We calculated the mean nearest-neighbour distance, formation energy and band gap of 11 crystals that contain aluminium using r2SCAN as implemented in GPAW, and the results are collected in the following table. The mean atomic mass given in the table follows from the composition alone and does not depend on the calculations.

| crystal | mean atomic mass (u) | mean nearest-neighbour distance (Å) | formation energy (eV/atom) | band gap (eV) |
|---|---|---|---|---|
| ZrAlAgTe4 (I-4) | 105.21 | 2.676 | −0.54 | 1.2 |
| AlAgO2 (Pna2_1) | 41.71 | 1.910 | −2.07 | 1.3 |
| AlIn2As2N (I-4m2) | 70.08 | 2.345 | −0.23 | 0.0 |
| La2AlFeSe6 (Fm-3m) | 83.45 | 2.662 | −1.17 | 0.0 |
| NbAlNiRu (P4mm) | 69.91 | 2.577 | −0.44 | 0.0 |
| AlCd2AgTe4 (I-42m) | 108.76 | 2.704 | −0.50 | 1.4 |
| MgAl (Fd-3m) | 25.64 | 2.904 | 0.10 | 0.0 |
| AlGaIn2S6 (R3) | 51.87 | 2.428 | −0.83 | 1.4 |
| Al2Pd (antifluorite) | 53.46 | 2.559 | −0.64 | 0.0 |
| YAlO3 (cubic perovskite) | 32.78 | 1.996 | −3.50 | 3.4 |
| Al2TeSe (P4/mmm) | 65.13 | 2.966 | 0.13 | 0.0 |

The largest mean nearest-neighbour distance in the table is found for Al2TeSe, at 2.966 Å, and the smallest for AlAgO2, at 1.910 Å. A larger mean nearest-neighbour distance is mostly found in crystals whose formation energy is also higher.

For AlIn2As2N and La2AlFeSe6 the tendency does not hold. With −0.23 eV/atom, the formation energy of AlIn2As2N is higher than the −1.17 eV/atom of La2AlFeSe6, yet its mean nearest-neighbour distance, 2.345 Å, is smaller than 2.662 Å. Another case of this kind is NbAlNiRu, whose formation energy of −0.44 eV/atom exceeds the −0.54 eV/atom of ZrAlAgTe4, yet whose mean nearest-neighbour distance of 2.577 Å is smaller than the corresponding 2.676 Å. Some of these crystals exist only on paper, and calculations of this kind cannot show whether all of them can be made.